## Crystals of two elements: band gaps

This table holds the band gaps of 14 crystals of two elements. The numbers come from PBE+D3 calculations run in CP2K 2026.2. Structure relaxation was a separate step. It used another method, r2SCAN. The mean atomic mass is taken from the formula. It is not a result of the calculations.

| crystal | mean atomic mass (u) | band gap (eV) |
|---|---|---|
| BaN2 (C2/c) | 55 | 0.00 |
| RbC8 (Fddd) | 20 | 0.00 |
| Ca3Ga8 (Immm) | 62 | 0.00 |
| MgIn (Amm2) | 70 | 0.00 |
| CdH2 (fluorite) | 38 | 0.00 |
| Na3Sb (P6_3/mmc) | 48 | 0.34 |
| K3Sb (P6_3/mmc) | 60 | 0.45 |
| Li3Sb (P6_3/mmc) | 36 | 0.48 |
| AlSb (wurtzite) | 74 | 1.00 |
| SnO2 (Pbcn) | 50 | 1.23 |
| GaP (wurtzite) | 50 | 1.36 |
| La2O3 (P6/mmm) | 65 | 1.47 |
| Ge3N4 (I-43d) | 39 | 1.93 |
| CdF2 (fluorite) | 50 | 3.07 |

The mean atomic mass does not tell you much about the band gap here. We see no clear trend. Going down a group gives this series: Li3Sb 0.48 eV, Na3Sb 0.34 eV, K3Sb 0.45 eV. The band gap shows no steady rise or fall. Band gaps from PBE+D3 are usually smaller than measured ones.